# Computed band gaps for a set of crystals of three elements

Using MS2 calculations run in GPAW 26.7.0, the band gaps were determined for 11 crystals of three elements. The results are shown below. All structures entering these calculations had previously been relaxed with LDA. Of the quantities in the table, the mean atomic mass is the one that follows from the formula rather than from a calculation.

| crystal | structure | band gap (eV) | mean atomic mass (u) |
|---|---|---|---|
| SrClF | P4/nmm | 6.4 | 47 |
| CaClF | P4/nmm | 6.3 | 32 |
| BaClF | P4/nmm | 5.8 | 64 |
| PbClF | P4/nmm | 3.5 | 87 |
| CuBSe2 | I-42d | 1.6 | 58 |
| CdPbTe2 | P3m1 | 0.7 | 144 |
| GaInN2 | Pmn2_1 | 0.6 | 53 |
| TiVSi4 | P2/c | 0.0 | 35 |
| TiGaNi | P-62m | 0.0 | 59 |
| Si4GeC | Imm2 | 0.0 | 33 |
| TiTa3Co8 | P3m1 | 0.0 | 89 |

Comparing the mean atomic mass with the band gap across the table reveals no clear trend.